For 6 films that contain nitrogen, the density of states near the Fermi level and work function were calculated with rVV10 using Quantum ESPRESSO and are given below. The crystal structures had previously been relaxed with PBEsol.

| crystal | crystal structure | film | DOS within 0.2 eV of the Fermi level (states/eV per atom) | work function (eV) |
|---|---|---|---|---|
| HfN(001) | rock salt | 13.5 Å | 0.30 | 2.719 |
| ZrN(001) | rock salt | 13.7 Å | 0.31 | 2.587 |
| Hf2NbN3(001) | Immm | 19.0 Å | 0.42 | 3.991 |
| ZrHfN2(110) | P4/mmm | 9.0 Å | 0.44 | 2.775 |
| ZrHfTiN3(010) | Imm2 | 8.9 Å | 0.49 | 2.747 |
| Mo2N(10-11) | R-3m | 12.3 Å | 0.64 | 4.303 |

Among the crystals listed, Mo2N(10-11) has the highest density of states near the Fermi level, at 0.64 states/eV per atom, and HfN(001) the lowest, at 0.30 states/eV per atom. A general tendency is observed for the work function and the density of states near the Fermi level to rise together. The tendency is not followed by Hf2NbN3(001) and ZrHfTiN3(010). Although the work function of Hf2NbN3(001) is larger (3.991 eV against 2.747 eV), its density of states near the Fermi level is lower than that of ZrHfTiN3(010) (0.42 states/eV per atom against 0.49 states/eV per atom). Nearly equal work function (2.719 eV for HfN(001), 2.747 eV for ZrHfTiN3(010)) does not imply similar density of states near the Fermi level here, as the values of 0.30 states/eV per atom and 0.49 states/eV per atom show.